## Results for crystals that contain tin: longitudinal speed of sound, Poisson's ratio and shear modulus

For 12 crystals that contain tin, the longitudinal speed of sound, Poisson's ratio and shear modulus were calculated with MACE-MPA-0+D3(BJ) using MACE 0.3.16, and the results are collected in the table below.

```
crystal        structure  longitudinal speed of sound (km/s)  Poisson's ratio  shear modulus (GPa)
SiGeSn2O8             C2                                2.74            0.067                   14
Sr6SnPbO2         P4/mmm                                4.27            0.186                   39
Ge3Sn3N8            Imm2                                6.91            0.289                  100
Ge2SnS4O2             P1                                3.70            0.293                   15
Zn2Sn2AsP3            C2                                4.99            0.319                   32
TiNiSn      half-Heusler                                5.42            0.329                   55
SiSn3C4            P-43m                                6.48            0.330                   66
Ce2CdSnO6             R3                                4.27            0.340                   29
Ca2TiSnO6          Fm-3m                                7.44            0.345                   60
Hf2GeSnO8             Pm                                4.89            0.355                   45
SiGeSn2O8            I-4                                6.76            0.373                   59
SiGe2Sn3N8            Pm                                6.29            0.376                   42
```

Ca2TiSnO6 has the highest longitudinal speed of sound in the table, at 7.44 km/s, whereas the lowest longitudinal speed of sound belongs to SiGeSn2O8 (C2), at 2.74 km/s. On the whole, the longitudinal speed of sound is higher where the shear modulus is higher. The trend does not hold everywhere. Compare Sr6SnPbO2 and Zn2Sn2AsP3, with a shear modulus of 39 GPa and 32 GPa respectively. Although Sr6SnPbO2 has the higher shear modulus, its longitudinal speed of sound of 4.27 km/s is lower than the 4.99 km/s found for Zn2Sn2AsP3.

These results do not show whether each crystal can be made, and a number of them are purely hypothetical.